The table below gives the surface energy and density of states near the Fermi level of 8 films that contain molybdenum, all calculated with PBEsol in SIESTA.

```
crystal        crystal structure    film  surface energy (J/m²)  DOS within 0.2 eV of the Fermi level (states/eV per atom)
WMo3(110)                 P4/mmm   4.4 Å                   3.25                                                       0.99
Mo3P2C(10-10)                R32   9.4 Å                   2.62                                                       0.53
MoB4(110)                   Immm   7.6 Å                   2.52                                                       0.26
WMo2(001)                   Fmmm   6.6 Å                   3.38                                                       0.93
WMoSi4(010)                 Cmmm  15.6 Å                   2.83                                                       0.29
ZrMoN2(11-20)              P-6m2   7.3 Å                   2.48                                                       0.60
MoP2(100)                   C2/m   7.4 Å                   1.81                                                       0.43
Ni4WMo(100)                 C2/m  15.2 Å                   3.24                                                       0.92
```

No crystal in the table exceeds the density of states near the Fermi level of WMo3(110), which is 0.99 states/eV per atom, and none falls below that of MoB4(110), which is 0.26 states/eV per atom. As a rule, though not without exceptions, the crystals whose density of states near the Fermi level is higher also have the higher surface energy. The tendency does not hold for ZrMoN2(11-20) and WMoSi4(010). With a density of states near the Fermi level of 0.60 states/eV per atom, ZrMoN2(11-20) exceeds WMoSi4(010) (0.29 states/eV per atom), while its surface energy of 2.48 J/m² is lower than the 2.83 J/m² of WMoSi4(010). MoP2(100) and MoB4(110) also depart from the tendency: MoP2(100) has the higher density of states near the Fermi level (0.43 states/eV per atom against 0.26 states/eV per atom), yet its surface energy of 1.81 J/m² is lower than the 2.52 J/m² of MoB4(110).